**Calculated density of states near the Fermi level and substitution energy across arsenic-doped crystals**

The table below lists the density of states near the Fermi level and substitution energy of 8 arsenic-doped crystals, all calculated with PBEsol in the unnamed plane-wave code.

| crystal | crystal structure | defect | DOS within 0.4 eV of the Fermi level (states/eV per atom) | substitution energy (eV) |
|---|---|---|---|---|
| NbN | WC type | As-doped, cell of 36 atoms | 0.14 | 4.8 |
| Cd4SeS3 | R-3m | As-doped, cell of 32 atoms | 0.21 | 1.9 |
| Co3NiSi8 | C2/m | As-doped, cell of 36 atoms | 0.25 | 0.9 |
| Nb2WSi3C6 | P3m1 | As-doped, cell of 48 atoms | 0.29 | 1.9 |
| ZrTi3Si8 | Amm2 | As-doped, cell of 36 atoms | 0.33 | 0.4 |
| NiPt5SiGe3 | Amm2 | As-doped, cell of 30 atoms | 0.40 | 0.6 |
| RuO2 | P4_2/mnm | As-doped, cell of 24 atoms | 0.61 | -0.1 |
| Ti3C2F | P-4m2 | As-doped, cell of 24 atoms | 0.67 | 0.4 |

The highest substitution energy in the table belongs to As-doped NbN (4.8 eV). The lowest substitution energy belongs to As-doped RuO2 (-0.1 eV). There is a general tendency for the density of states near the Fermi level to be lower in crystals whose substitution energy is higher. Counterexample: As-doped Nb2WSi3C6, substitution energy 1.9 eV, density of states near the Fermi level 0.29 states/eV per atom, against As-doped Co3NiSi8, substitution energy 0.9 eV, density of states near the Fermi level 0.25 states/eV per atom. The substitution energy is higher for As-doped Nb2WSi3C6, the density of states near the Fermi level higher.

These are neutral defects, and each energy assumes atoms are exchanged with the pure elements.